**Computed density of states near the Fermi level, change in volume per atom and distance to the site's neighbours of bismuth-doped crystals that contain oxygen**

Each row of the table is one of 7 bismuth-doped crystals that contain oxygen. The columns hold density of states near the Fermi level, change in volume per atom and distance to the site's neighbours, and these were computed in the unnamed code with r2SCAN.

| crystal | crystal structure | defect | DOS within 0.4 eV of the Fermi level (states/eV per atom) | change in volume (%) | mean distance to neighbours (Å) |
|---|---|---|---|---|---|
| CdO | rock salt | Bi-doped, cell of 32 atoms | 0.05 | 2.614 | 2.39 |
| CaRuPb2O6 | R-3 | Bi-doped, cell of 30 atoms | 0.19 | 0.693 | 2.37 |
| VO2 | Pnma | Bi-doped, cell of 24 atoms | 0.33 | 11.709 | 2.34 |
| Ag5Pb2O6 | P-31m | Bi-doped, cell of 26 atoms | 0.06 | 1.025 | 2.33 |
| BaRuO3 | R-3m | Bi-doped, cell of 30 atoms | 0.56 | 6.790 | 2.31 |
| Sr2VO4 | I4/mmm | Bi-doped, cell of 35 atoms | 0.20 | 6.691 | 2.23 |
| Sr2RuO4 | I4/mmm | Bi-doped, cell of 35 atoms | 0.38 | 4.094 | 2.10 |

The distance to the site's neighbours and the density of states near the Fermi level tend to move in opposite directions. A crystal with a larger distance to the site's neighbours usually has a lower density of states near the Fermi level. The tendency does not hold everywhere. Take Bi-doped CaRuPb2O6 and Bi-doped Ag5Pb2O6. The distance to the site's neighbours of Bi-doped CaRuPb2O6 is 2.37 Å and that of Bi-doped Ag5Pb2O6 is 2.33 Å, so Bi-doped CaRuPb2O6 has the larger distance to the site's neighbours. Even so, the density of states near the Fermi level of Bi-doped CaRuPb2O6 is higher than that of Bi-doped Ag5Pb2O6, 0.19 states/eV per atom compared with 0.06 states/eV per atom. Of the crystals in the table, 3 contain ruthenium. These have a mean density of states near the Fermi level of 0.38 states/eV per atom. The other crystals have a mean of 0.16 states/eV per atom.